# Crystals of three elements, calculated elastic constant C11, volume per atom and elastic constant C12

The table lists the elastic constant C11, volume per atom and elastic constant C12 of 10 crystals of three elements, as calculated with MACE-MPA-0 in MACE.

```
crystal                C11 (GPa)  volume per atom (Å³)  C12 (GPa)
Ge4TeS3 (R3m)                 47                25.467         12
Sn5Te2Se3 (R-3m)              70                29.564         25
ErAlAu (half-Heusler)         94                23.810         55
AlCu2Ir (P4/mmm)             133                13.002        176
Ni4PtSi3 (R3)                203                12.096        153
Mg2TaPt3 (P4/mmm)            248                16.037         89
TiCrC (R3m)                  310                10.963        123
NiAgIr6 (P-6m2)              469                14.364        220
Hf4VC5 (I4/mmm)              521                11.970        154
V3WC4 (Pm-3m)                699                 9.404        191
```

For NiAgIr6, an elastic constant C12 of 220 GPa is calculated, which is the highest in the table. The lowest elastic constant C12 is that of Ge4TeS3, 12 GPa. Crystals with a higher elastic constant C11 tend to have a higher elastic constant C12 as well. This does not hold for every pair. TiCrC has a higher elastic constant C11 than AlCu2Ir (310 GPa against 133 GPa), but a lower elastic constant C12 (123 GPa against 176 GPa).